## Computed density of states near the Fermi level, mean nearest-neighbour distance and Fermi velocity for crystals that contain gold

Calculations with LDA, carried out in Quantum ESPRESSO, provide the density of states near the Fermi level, mean nearest-neighbour distance and Fermi velocity of the 8 crystals that contain gold listed below.

| crystal | structure | DOS within 0.2 eV of the Fermi level (states/eV per atom) | mean nearest-neighbour distance (Å) | mean Fermi velocity (×10⁵ m/s) |
|---|---|---|---|---|
| MgAu | CsCl type | 0.264 | 2.786 | 13.13 |
| LiAu | CsCl type | 0.244 | 2.605 | 11.27 |
| Li2InAu | F-43m | 0.293 | 2.744 | 10.85 |
| LiCdAuSn | F-43m | 0.239 | 2.859 | 10.37 |
| MgAu | NiAs type | 0.285 | 2.703 | 10.24 |
| MgScAu2 | Heusler | 0.495 | 2.826 | 7.47 |
| AuBr | rock salt | 0.474 | 2.782 | 5.46 |
| TiInAu2 | Heusler | 0.593 | 2.812 | 3.96 |

As a rule, though not without exceptions, the crystals with the higher Fermi velocity are those with the lower density of states near the Fermi level. This does not hold for MgAu (CsCl type) and LiCdAuSn. The Fermi velocity is 13.13 ×10⁵ m/s for MgAu (CsCl type) and 10.37 ×10⁵ m/s for LiCdAuSn, whereas the density of states near the Fermi level is 0.264 states/eV per atom for MgAu (CsCl type) and 0.239 states/eV per atom for LiCdAuSn, so that the density of states near the Fermi level of MgAu (CsCl type) is higher.